Computed maximum atomic spin moment and maximum gap near the Fermi level across point defects in crystals that contain sulfur

Here we collect 10 point defects in crystals that contain sulfur and their maximum atomic spin moment and maximum gap near the Fermi level. Every value was calculated with r2SCAN, using VASP 6.6.1. We relaxed the structures with PBE first and then ran the calculations on them.

```
crystal    crystal structure                                                              defect  max. spin moment of an atom (μB)  max. gap near the Fermi level (eV)
ZnCo2S4               spinel                                  S-on-Co antisite, cell of 28 atoms                             0.335                                0.25
BaFe2S4                 I4/m                                   Fe interstitial, cell of 29 atoms                             3.227                                0.30
FeS2                    Pnnm                                          Sb-doped, cell of 24 atoms                             0.353                                0.57
Mg2SnS4                 Pnma                                          Au-doped, cell of 28 atoms                             0.312                                0.63
NaS                 P6_3/mmc                                           P-doped, cell of 32 atoms                             0.279                                0.80
Zn2SeS                  P3m1  Fe-doped, +3% biaxial strain in the (0001) plane, cell of 36 atoms                             3.485                                1.07
TaCu3S4                P-43m                                 Cu-on-Ta antisite, cell of 32 atoms                             0.279                                1.55
MgCdS2                  P3m1                                        Cd vacancy, cell of 35 atoms                             0.267                                2.30
KInS2                   R-3m                                         K vacancy, cell of 27 atoms                             0.060                                2.42
CsLiH4SO5                 Cm                           H vacancy (site 2 of 3), cell of 23 atoms                             0.234                                4.47
```

There is a rough trend that the maximum gap near the Fermi level is smaller where the maximum atomic spin moment is larger. The trend breaks for Fe-doped Zn2SeS and the S-on-Co antisite in ZnCo2S4. Fe-doped Zn2SeS has a maximum atomic spin moment of 3.485 μB and the S-on-Co antisite in ZnCo2S4 one of 0.335 μB, yet the maximum gap near the Fermi level is 1.07 eV for Fe-doped Zn2SeS and 0.25 eV for the S-on-Co antisite in ZnCo2S4, so larger for Fe-doped Zn2SeS. In terms of maximum gap near the Fermi level, the S-on-Co antisite in ZnCo2S4 sits at the low end with 0.25 eV and the H vacancy in CsLiH4SO5 at the high end with 4.47 eV.